## Calculated change in volume per atom and distance to the site's neighbours of point defects in crystals that contain phosphorus

Calculations with GFN1-xTB in tblite gave the change in volume per atom and distance to the site's neighbours of 8 point defects in crystals that contain phosphorus. These values are collected in the table.

| crystal | crystal structure | defect | change in volume (%) | mean distance to neighbours (Å) |
|---|---|---|---|---|
| InP | wurtzite | 25% Sb | 5.843 | 2.78 |
| AlGa2AsP2 | P3m1 | Te-doped, cell of 24 atoms | 4.502 | 2.70 |
| Al2AsP | R3m | 25% Sn | 4.376 | 2.53 |
| BP | wurtzite | 2.78% Sn | 2.682 | 2.43 |
| AlP | wurtzite | 12.5% S | 2.495 | 2.44 |
| Ga2AsP | R3m | 14.3% S | 1.818 | 2.52 |
| AlGa2InP4 | P-42m | Si-doped, cell of 32 atoms | 0.363 | 2.28 |
| Al7GaP8 | Pm | As-doped, cell of 32 atoms | -0.058 | 2.47 |

In most pairs of crystals, the one with the larger change in volume per atom also has the larger distance to the site's neighbours. BP with 2.78% Sn and Ga2AsP with 14.3% S break the tendency. With 2.682 %, the change in volume per atom of BP with 2.78% Sn is larger than the 1.818 % of Ga2AsP with 14.3% S. Its distance to the site's neighbours, 2.43 Å, is smaller than the 2.52 Å of Ga2AsP with 14.3% S. The distance to the site's neighbours ranges from 2.28 Å for Si-doped AlGa2InP4 to 2.78 Å for InP with 25% Sb.